### Films that contain sulfur: electron affinity, ionisation energy and minimum direct gap

For 6 films that contain sulfur, the table gives the electron affinity, ionisation energy and minimum direct gap that GPAW yields at the PBEsol+D3 level. We take the crystal structures as relaxed with r2SCAN and do not relax them again.

| crystal | crystal structure | film | electron affinity (eV) | ionisation energy (eV) | minimum direct gap (eV) |
|---|---|---|---|---|---|
| BeS(10-10) | wurtzite | 8.9 Å | 1.47 | 6.282 | 5.00 |
| BaCSNCl(010) | P2_1/m | 4.6 Å | 2.28 | 6.449 | 4.19 |
| Cd5SeS4(100) | Imm2 | 4.2 Å | 3.76 | 5.984 | 2.22 |
| MgBeHgS3(11-20) | P3m1 | 7.7 Å | 3.91 | 5.849 | 1.94 |
| ZnHgTeS(11-20) | P3m1 | 8.6 Å | 4.37 | 5.578 | 1.21 |
| GaInS3(11-20) | R3c | 6.4 Å | 4.95 | 6.068 | 1.12 |

BeS(10-10) shows the largest minimum direct gap in the table (5.00 eV), while GaInS3(11-20) shows the smallest (1.12 eV). The order by minimum direct gap is the exact reverse of the order by electron affinity, without exception.